Elastic constant C33 and elastic constant C11 of crystals of three elements

Below, the elastic constant C33 and elastic constant C11 of 17 crystals of three elements are shown. These values were obtained from PBEsol calculations in the unnamed code.

| crystal | C33 (GPa) | C11 (GPa) |
|---|---|---|
| Ca4Sb2O (I4/mmm) | 95 | 111 |
| Hg4TeSe3 (P3m1) | 79 | 67 |
| ZrCdN2 (P3m1) | 324 | 316 |
| Ga3In2N5 (R3m) | 337 | 274 |
| HfZnO3 (R-3) | 222 | 299 |
| AlCo2Mo (P4/mmm) | 353 | 448 |
| ZrHfCu (I4mm) | 166 | 202 |
| ScIrSb (P-62m) | 232 | 256 |
| MoSiAs (P4/nmm) | 309 | 249 |
| Al4Ni3Ru (P4/mmm) | 264 | 273 |
| Zr4Bi4C (I4/mmm) | 118 | 72 |
| MgHgTe2 (R3m) | 59 | 61 |
| Al3NiRu (I4mm) | 272 | 265 |
| Ta2Al3Pt (P6_3/mmc) | 372 | 333 |
| GaAgTe2 (I-42d) | 62 | 66 |
| YGaO3 (R32) | 216 | 291 |
| CdSn4Se5 (I4/m) | 131 | 113 |

Crystals with a higher elastic constant C11 mostly have a higher elastic constant C33 as well. This is a tendency, not a strict rule. One exception is YGaO3 compared with MoSiAs: YGaO3 has the higher elastic constant C11 of the two (291 GPa against 249 GPa), yet its elastic constant C33 is lower (216 GPa against 309 GPa). The crystals that contain tellurium number 3. A mean elastic constant C11 of 65 GPa is found for them, against 250 GPa for the rest.